Crystals with the zinc-blende structure: band gap, density and lattice parameter a

Below are 17 crystals with the zinc-blende structure with their band gap, density and lattice parameter a. All values were calculated with AM05 using SIESTA 5.4.2.

| crystal | band gap (eV) | density (g/cm³) | a (Å) |
|---|---|---|---|
| GaBi | 0.0 | 7.1 | 6.39 |
| ScN | 2.4 | 3.4 | 4.85 |
| AlN | 3.2 | 3.2 | 4.38 |
| AlSb | 1.3 | 4.2 | 6.19 |
| SiGe | 0.6 | 3.8 | 5.58 |
| GaSb | 0.0 | 5.4 | 6.16 |
| TiGe | 0.2 | 4.2 | 5.78 |
| SiC | 1.2 | 3.2 | 4.37 |
| AlAs | 1.5 | 3.6 | 5.71 |
| GeSn | 0.0 | 5.4 | 6.17 |
| MnSe | 0.0 | 4.4 | 5.86 |
| BiSb | 0.0 | 6.1 | 7.10 |
| NiSe | 0.0 | 6.2 | 5.30 |
| InSb | 0.0 | 5.5 | 6.57 |
| AlP | 1.5 | 2.3 | 5.49 |
| CdSe | 0.7 | 5.5 | 6.15 |
| BAs | 1.3 | 5.1 | 4.80 |

Of all the entries, BiSb has the largest lattice parameter a, at 7.10 Å. The smallest lattice parameter a, 4.37 Å, is found for SiC. The density and the lattice parameter a broadly move together: crystals with a higher density generally have a larger lattice parameter a.

For NiSe and AlSb the order is different: NiSe has the higher density (6.2 g/cm³ versus 4.2 g/cm³), while its lattice parameter a (5.30 Å) is smaller than that of AlSb (6.19 Å). BAs relative to AlAs is a further case. Its density is higher (5.1 g/cm³ and 3.6 g/cm³ respectively), whereas its lattice parameter a is smaller (4.80 Å and 5.71 Å respectively).